Computed density and mean nearest-neighbour distance for a set of crystals that contain hafnium

For 9 crystals that contain hafnium, the density and mean nearest-neighbour distance were calculated with PBEsol0 in the unnamed code, and the table gathers the results. Mean atomic masses are fixed by the formula alone and are not outputs of the calculations.

| crystal | structure | density (g/cm³) | mean nearest-neighbour distance (Å) | mean atomic mass (u) |
|---|---|---|---|---|
| HfZn2SnO6 | R3 | 7.8 | 2.02 | 52.40 |
| HfZnO3 | R-3 | 8.6 | 2.02 | 58.37 |
| HfO2 | Pca2_1 | 10.7 | 2.05 | 70.16 |
| HfO2 | rutile | 9.4 | 2.08 | 70.16 |
| Hf3PbO8 | Immm | 9.5 | 2.08 | 72.56 |
| HfPbO4 | I4_1md | 9.7 | 2.08 | 74.95 |
| HfPb3O8 | Immm | 9.7 | 2.10 | 77.34 |
| HfS2 | Pca2_1 | 7.0 | 2.51 | 80.87 |
| HfSe2 | Pca2_1 | 8.4 | 2.62 | 112.14 |

In this table, density and mean nearest-neighbour distance show no clear relation.